# Results for crystals that contain silicon: volume per atom and minimum optical phonon frequency

The table below lists volume per atom and minimum optical phonon frequency for 19 crystals that contain silicon. All values were calculated with LDA in CP2K 2026.2.

| crystal | volume per atom (Å³) | min. optical phonon at Γ (cm⁻¹) |
|---|---|---|
| TiSi2 (Fddd) | 13.54 | 186.7 |
| Si3N4 (P6_3/m) | 10.24 | 179.8 |
| V3Si (Pm-3n) | 12.24 | 146.1 |
| VCo2Si2 (I4/mmm) | 11.73 | 135.4 |
| SnSiO4 (Cmmm) | 9.61 | 135.1 |
| Si3GeC2 (I-4m2) | 12.76 | 132.4 |
| Si2Ge (Imma) | 20.25 | 105.8 |
| Si4Ge5Sn (I-4) | 21.71 | 100.7 |
| SiGe (Pmma) | 20.60 | 100.5 |
| Si5Ge3 (P-43m) | 20.33 | 99.3 |
| SiGe2 (Imm2) | 20.99 | 89.6 |
| Si5Ge4C (Imm2) | 17.98 | 74.7 |
| Si2Ge3Sn (I-4m2) | 22.60 | 66.6 |
| SiGe3 (P-3m1) | 21.16 | 52.8 |
| SiSn (P3m1) | 25.74 | 42.6 |
| CdSiAs2 (P3m1) | 23.86 | 42.4 |
| Si5Sn3 (Amm2) | 24.05 | 28.0 |
| ZrSiGe2 (P3m1) | 24.14 | -28.7 |
| Ti2SiO2 (I-4m2) | 15.00 | -76.4 |

The trend is negative. Crystals whose volume per atom is larger usually show a lower minimum optical phonon frequency. An exception: Si4Ge5Sn has a larger volume per atom than Ti2SiO2 (21.71 Å³, 15.00 Å³), but a higher minimum optical phonon frequency (100.7 cm⁻¹, -76.4 cm⁻¹). Compare also TiSi2 with SnSiO4. The volume per atom is larger for TiSi2 (13.54 Å³) than for SnSiO4 (9.61 Å³). The minimum optical phonon frequency does not follow. It is higher for TiSi2 (186.7 cm⁻¹) than for SnSiO4 (135.1 cm⁻¹). The volume per atom ranges from 9.61 Å³ for SnSiO4 to 25.74 Å³ for SiSn. LDA usually gives volumes slightly smaller than measured. Densities are therefore slightly too high. A negative entry in this table marks an imaginary frequency. Such a mode means the structure is unstable as given.